## Results of a calculation of Young's modulus and transverse speed of sound for crystals of space group I-4m2

For this numerical experiment the Young's modulus and transverse speed of sound of 12 crystals of space group I-4m2 were calculated with r2SCAN, using VASP, and the results are collected in the following table.

```
crystal    Young's modulus (GPa)  transverse speed of sound (km/s)
GaIn2Bi2P                  59.99                             1.892
Mg3Hg2S5                   49.54                             2.034
In3As2N                    82.36                             2.286
In3AsP2                    83.81                             2.554
AlIn2As3                   85.40                             2.576
Ga3SbAs2                  101.18                             2.753
AlIn4P5                    95.80                             2.940
Al2CuPSe2                  94.65                             3.018
Ga3AsP2                   127.71                             3.356
LaNbGe2O8                 169.21                             3.391
Al3AsP2                   125.28                             4.189
Si2Ge                     159.45                             4.414
```

The calculated Young's modulus reaches its largest value for LaNbGe2O8, namely 169.21 GPa, and its smallest for Mg3Hg2S5, namely 49.54 GPa. A general tendency emerges from the data, in that a higher Young's modulus is usually found in crystals with a higher transverse speed of sound. An exception to the trend appears when Al2CuPSe2 is compared with Ga3SbAs2. The transverse speed of sound of Al2CuPSe2, 3.018 km/s, is higher than that of Ga3SbAs2, 2.753 km/s, and still its Young's modulus is lower, 94.65 GPa against 101.18 GPa.

The calculations leave open whether each crystal can be made in practice, and some of them exist only on paper.